**Results for point defects in crystals that contain silver: distance to the site's neighbours and density of states near the Fermi level**

Calculated values of distance to the site's neighbours and density of states near the Fermi level are given below for 10 point defects in crystals that contain silver. All were obtained with PBE in VASP 6.6.1.

\begin{tabular}{lrrrr}
\hline
crystal & crystal structure & defect & mean distance to neighbours (Å) & DOS within 0.4 eV of the Fermi level (states/eV per atom) \\
\hline
Al2CuAg & R3m & 25\% Au & 2.823 & 0.3 \\
MgAgSb & P4/nmm & Si-doped, cell of 24 atoms & 2.869 & 0.3 \\
AgPt3 & Cu3Au type & Zn-doped, cell of 32 atoms & 2.785 & 0.9 \\
Ni2AgSn & R-3m & 25\% Cu, +1.6\% biaxial strain in the (111) plane & 2.583 & 0.6 \\
HfGa2Ag & P4/mmm & 25\% Pt & 2.882 & 0.4 \\
AgOsS3 & R3c & W-doped, cell of 30 atoms & 2.430 & 0.6 \\
Al3CuAg2 & P3m1 & Zn-doped, cell of 24 atoms & 2.847 & 0.3 \\
NaAg2 & cubic Laves & Ti-doped, cell of 24 atoms & 3.286 & 0.5 \\
AgO & P4\_2/mmc & F-doped, cell of 32 atoms & 2.283 & 0.5 \\
LiAg2AsO4 & I-42m & Pb-doped, cell of 32 atoms & 2.545 & 0.1 \\
\hline
\end{tabular}

A clear connection between the distance to the site's neighbours and the density of states near the Fermi level is not apparent in these data. Although the distance to the site's neighbours is almost equal for Ni2AgSn with 25% Cu and Pb-doped LiAg2AsO4 (2.583 Å against 2.545 Å), the density of states near the Fermi level differs clearly, at 0.6 states/eV per atom and 0.1 states/eV per atom. The density of states near the Fermi level is highest for Zn-doped AgPt3, with 0.9 states/eV per atom, and lowest for Pb-doped LiAg2AsO4, with 0.1 states/eV per atom.